Table of formation energy and density of states near the Fermi level for crystals that contain nitrogen

8 crystals that contain nitrogen listed. Their formation energy and density of states near the Fermi level were calculated with RPBE, run in GPAW.

<table>
<tr><th>crystal</th><th>formation energy (eV/atom)</th><th>DOS within 0.2 eV of the Fermi level (states/eV per atom)</th></tr>
<tr><td>ZrHfN2 (P4/mmm)</td><td>-1.5378</td><td>0.32</td></tr>
<tr><td>HfCrN2 (P4/mmm)</td><td>-0.9053</td><td>0.37</td></tr>
<tr><td>TiN (rock salt)</td><td>-1.5061</td><td>0.44</td></tr>
<tr><td>NbN (rock salt)</td><td>-0.8203</td><td>0.46</td></tr>
<tr><td>VN (rock salt)</td><td>-0.7520</td><td>0.88</td></tr>
<tr><td>HfRuN2 (P4/mmm)</td><td>-0.3795</td><td>0.69</td></tr>
<tr><td>HfN (rock salt)</td><td>-1.4886</td><td>0.32</td></tr>
<tr><td>HfTiN2 (P4/mmm)</td><td>-1.4705</td><td>0.44</td></tr>
</table>

Crystals with a higher formation energy mostly have a higher density of states near the Fermi level too. Not without exceptions. HfCrN2 and TiN go against this. Formation energy: -0.9053 eV/atom for HfCrN2, -1.5061 eV/atom for TiN. Density of states near the Fermi level: 0.37 states/eV per atom for HfCrN2, 0.44 states/eV per atom for TiN. So HfCrN2 has the higher formation energy but the lower density of states near the Fermi level. Largest value of formation energy is for HfRuN2 (-0.3795 eV/atom). Smallest is for ZrHfN2 (-1.5378 eV/atom).